The following table brings together 9 point defects in crystals that contain oxygen, with maximum atomic spin moment and maximum gap near the Fermi level for each, as calculated with B3LYP in the unnamed program. Before these calculations, the crystal structures had been relaxed with a different method, PBE.

| crystal | crystal structure | defect | max. spin moment of an atom (μB) | max. gap near the Fermi level (eV) |
|---|---|---|---|---|
| Mg2SiGeO6 | R3 | In-doped, cell of 40 atoms | 0.094 | 4.905 |
| ZrHfGe2O8 | I-4 | Bi-doped, cell of 24 atoms | 0.170 | 2.509 |
| MgZn2O3 | P3m1 | Au-doped, cell of 36 atoms | 0.353 | 1.636 |
| ScInSiGeO7 | P1 | P-doped, cell of 33 atoms | 0.359 | 2.435 |
| Ga3InO6 | R3 | In vacancy, cell of 39 atoms | 0.607 | 1.753 |
| NbVZnCdO7 | P1 | Bi-doped, cell of 44 atoms | 0.635 | 2.569 |
| La4Ti5Te3O24 | P1 | Ti vacancy (site 1 of 5), cell of 35 atoms | 0.739 | 1.484 |
| MgCoO2 | Pmn2_1 | Co-on-Mg antisite, cell of 32 atoms | 2.489 | 3.070 |
| La2AlFeO6 | R-3 | Fe-on-La antisite, cell of 40 atoms | 4.006 | 3.084 |

In this set of crystals, the maximum atomic spin moment does not appear to depend in any clear way on the maximum gap near the Fermi level.